Table of minimum direct gap and surface energy for films that contain calcium

For this part of the report, 17 films that contain calcium were calculated with PBE in VASP, and their minimum direct gap and surface energy are given in the table.

```
crystal           crystal structure    film  minimum direct gap (eV)  surface energy (J/m²)
CaO(110)                  rock salt   5.1 Å                      1.4                    1.6
Ca4ZnO5(110)                   I4/m  21.1 Å                      2.3                    1.1
BaCaZr2O6(100)                 Imm2   8.9 Å                      3.5                    1.0
CaC2(001)                      Cmcm   9.5 Å                      0.8                    0.9
Ca3Se2S(11-20)                P-6m2   6.1 Å                      2.0                    0.7
CaBe2CS(11-20)                 P3m1   5.1 Å                      1.4                    0.7
CaGaGeH(11-20)                 P3m1   4.2 Å                      1.1                    0.7
CaF2(010)                    Pmc2_1   8.3 Å                      5.7                    0.6
CaZn2As2(11-20)               P-3m1   8.4 Å                      0.9                    0.6
CaGa2Sb2(11-20)                R-3m   8.7 Å                      0.2                    0.5
CaHF(110)              half-Heusler  11.6 Å                      4.2                    0.5
BaCaGa4P4(11-20)              P-3m1   3.9 Å                      0.8                    0.5
CaAl2InAs(11-20)               P3m1   4.4 Å                      0.7                    0.5
CaSO4(110)                    F-43m   9.1 Å                      4.0                    0.4
CaMg2Sn2S5(100)              I4/mmm   8.0 Å                      1.5                    0.3
K5Ca2Bi3(100)                I4/mmm   5.7 Å                      0.3                    0.2
CaCdAsCl(11-20)               P-6m2   7.0 Å                      1.7                    0.2
```

At the top end, the minimum direct gap of CaF2(010) was 5.7 eV. At the bottom end was CaGa2Sb2(11-20), with a minimum direct gap of 0.2 eV. I looked for a link between minimum direct gap and surface energy but found none that was clear in these data. Splitting the table into the 3 crystals that contain gallium and the rest gave a mean minimum direct gap of 0.7 eV for the first group and 2.2 eV for the second.